**Crystals that contain sulfur: band gaps**

This table gives calculated values of band gaps for 18 crystals that contain sulfur. The calculations were done with DD-RSH-CAM in VASP 6.6.1. Before these calculations, the crystal structures were relaxed with a different method, HSE06. Only the mean atomic mass column was not calculated in this way: it is taken from the formula.

| crystal | band gap (eV) | mean atomic mass (u) |
|---|---|---|
| Mg2ScCuS4 (I-42m) | 4.0 | 35.7 |
| Zn2SeS (P-4m2) | 3.3 | 60.4 |
| TiPbS3 (P4mm) | 1.4 | 70.2 |
| GeS2 (I-42d) | 4.5 | 45.6 |
| AlAgS2 (I-42d) | 3.7 | 49.7 |
| Mg2ScCuS4 (Pmm2) | 2.4 | 35.7 |
| AgGaS2 (P3m1) | 2.1 | 60.4 |
| CaWS4 (I4_1/a) | 2.0 | 58.7 |
| SnSeS (I2_12_12_1) | 3.1 | 76.6 |
| SrMnSO6 (P312) | 4.8 | 30.1 |
| SrWS4 (I4_1/a) | 2.5 | 66.6 |
| CaMg2S3 (P-3m1) | 4.4 | 30.8 |
| Mg2ScCuS4 (Amm2) | 2.4 | 35.7 |
| Ga4Si2SeS (I-4) | 1.8 | 55.8 |
| MgS (wurtzite) | 5.4 | 28.2 |
| HfS2 (Pca2_1) | 1.8 | 80.9 |
| MgCdS2 (P-4m2) | 3.9 | 50.2 |
| Ca2Mg4Se3S3 (P2/m) | 3.9 | 42.5 |

Of the crystals in the table, MgS has the largest band gap, at 5.4 eV, and TiPbS3 has the smallest, at 1.4 eV. In most cases, a crystal whose mean atomic mass is higher has a smaller band gap. Compared with Ga4Si2SeS, SnSeS has the higher mean atomic mass (76.6 u against 55.8 u), yet its band gap of 3.1 eV is larger than the 1.8 eV of Ga4Si2SeS.